Table of density and longitudinal speed of sound for crystals of two elements

Here are 12 crystals of two elements with their density and longitudinal speed of sound. The values come from optB86b-vdW calculations run in VASP. The mean atomic mass column isn't a calculated result. It follows directly from the formula.

\begin{tabular}{lrrrr}
\hline
crystal & structure & density (g/cm³) & longitudinal speed of sound (km/s) & mean atomic mass (u) \\
\hline
CrN & I4/mmm & 6.292 & 8.58 & 33.0 \\
MgO & wurtzite & 2.801 & 7.89 & 20.2 \\
ScAl3 & Cu3Au type & 3.054 & 7.71 & 31.5 \\
ScSi3 & Cu3Au type & 3.449 & 6.65 & 32.3 \\
FeNi3 & Cu3Au type & 8.891 & 6.24 & 58.0 \\
ZnO & wurtzite & 5.586 & 5.85 & 40.7 \\
ScIr3 & Cu3Au type & 17.066 & 4.99 & 155.4 \\
GaAs & zinc blende & 5.172 & 4.79 & 72.3 \\
FePt3 & Cu3Au type & 18.131 & 4.40 & 160.3 \\
LiZn & Fd-3m & 4.175 & 4.38 & 36.2 \\
CaPd & CsCl type & 5.721 & 4.00 & 73.2 \\
CdTe & zinc blende & 5.658 & 3.13 & 120.0 \\
\hline
\end{tabular}

On the whole, mean atomic mass goes down as longitudinal speed of sound goes up: where the longitudinal speed of sound is higher, the mean atomic mass tends to be lower. This does not hold for ScIr3 and LiZn, though: the longitudinal speed of sound of ScIr3 is higher (4.99 km/s compared with 4.38 km/s), yet its mean atomic mass is higher than that of LiZn (155.4 u compared with 36.2 u). CrN and ScAl3 are another exception: CrN has the higher longitudinal speed of sound (8.58 km/s against 7.71 km/s), yet its mean atomic mass is higher (33.0 u against 31.5 u). FePt3 and LiZn have nearly the same longitudinal speed of sound (4.40 km/s and 4.38 km/s) but clearly different values of mean atomic mass: 160.3 u and 36.2 u. CrN has the highest longitudinal speed of sound in the table at 8.58 km/s, and CdTe the lowest at 3.13 km/s.